## Results for nitrogen-doped crystals that contain sulfur: change in volume per atom and distance to the site's neighbours

The table below lists the change in volume per atom and distance to the site's neighbours of 9 nitrogen-doped crystals that contain sulfur, calculated with PBEsol in the unnamed code.

```
crystal    crystal structure                                                              defect  change in volume (%)  mean distance to neighbours (Å)
NbSnS2              P6_3/mmc                                           N-doped, cell of 32 atoms                  −1.4                             2.13
Cd2SO                   Cmmm  N-doped, +0.5% biaxial strain in the (110) plane, cell of 32 atoms                  −2.0                             2.33
Nb3S4                 P6_3/m                                           N-doped, cell of 28 atoms                  −2.4                             2.34
MgCdSeS                 Pmm2                                           N-doped, cell of 32 atoms                  −3.1                             2.09
Mg2Zn3S5                 R3m                                           N-doped, cell of 30 atoms                  −3.5                             1.99
CdSO4                 Pmn2_1                                           N-doped, cell of 24 atoms                   0.3                             1.59
Cu2GeSe2S             Cmc2_1                                           N-doped, cell of 36 atoms                  −3.0                             1.94
In2FeS4               spinel                                           N-doped, cell of 28 atoms                  −2.9                             1.93
NbS                NiAs type                                           N-doped, cell of 36 atoms                  −1.4                             2.32
```

The distance to the site's neighbours and the change in volume per atom do not appear to be related in any clear way for these crystals.